Below are band gap and electron affinity of 10 films that contain cadmium. All values were calculated with PBE in Quantum ESPRESSO.

```
crystal           crystal structure    film  band gap (eV)  electron affinity (eV)
ZnCdHgS3(010)                    Cm   4.1 Å          1.867                    4.03
Cd2HgSeS2(11-20)               P3m1   8.6 Å          1.177                    4.59
ZnCdSe2(11-20)                 P3m1  10.5 Å          1.510                    4.21
CdSnS3(11-20)                   R-3  13.2 Å          0.870                    5.55
MnCdSe2(11-20)                  R3m   8.6 Å          0.519                    4.35
MgCd2Te3(11-20)                P3m1   7.0 Å          1.748                    3.65
CdHgTeSe(11-20)                 R3m   4.6 Å          1.560                    3.84
MgCdTe2(11-20)                 P3m1   7.0 Å          2.101                    3.52
CdSn2Te2Se(010)              P2_1/m   6.6 Å          0.481                    4.36
Cd3HgSe2S2(010)                  Cm   8.6 Å          1.324                    4.46
```

Where the electron affinity is larger, the band gap is usually smaller. Cd2HgSeS2(11-20) does not fit this trend. Its electron affinity is larger than that of MnCdSe2(11-20) (4.59 eV against 4.35 eV), yet its band gap is larger (1.177 eV against 0.519 eV).

The 6 crystals that contain selenium have a mean band gap of 1.095 eV, the others one of 1.647 eV. The largest band gap belongs to MgCdTe2(11-20) (2.101 eV), the smallest to CdSn2Te2Se(010) (0.481 eV).